Below you will find 14 crystals of space group Fm-3m, together with their minimum direct gaps. These numbers were calculated using VASP and PBEsol. Before these calculations, the crystal structures were relaxed with a different method, PBE. The mean atomic mass is fixed by the formula alone, so it does not depend on the calculations.

| crystal | minimum direct gap (eV) | mean atomic mass (u) |
|---|---|---|
| CsTlF3 | 2.65 | 78.86 |
| ScTl3F6 | 3.52 | 77.21 |
| Ba2TaBiO6 | 2.59 | 76.06 |
| BaSrHf2O6 | 3.51 | 67.79 |
| Rb2TeCl6 | 2.78 | 56.80 |
| Ba2ZnTeO6 | 0.51 | 56.36 |
| Ba2ZnMoO6 | 2.30 | 53.20 |
| CdCu6Cl8 | 0.15 | 51.82 |
| K2NbBiO6 | 0.18 | 47.61 |
| K2AlAgCl6 | 2.07 | 42.57 |
| K6CdCl8 | 4.04 | 42.04 |
| BaSrTi2O6 | 1.71 | 41.67 |
| Na6CdCl8 | 3.99 | 35.60 |
| Y2ScAlO6 | 2.53 | 34.57 |

Knowing the minimum direct gap of a crystal in this table tells us little about its mean atomic mass. The largest minimum direct gap in this table is that of K6CdCl8, 4.04 eV, while the smallest is that of CdCu6Cl8, 0.15 eV.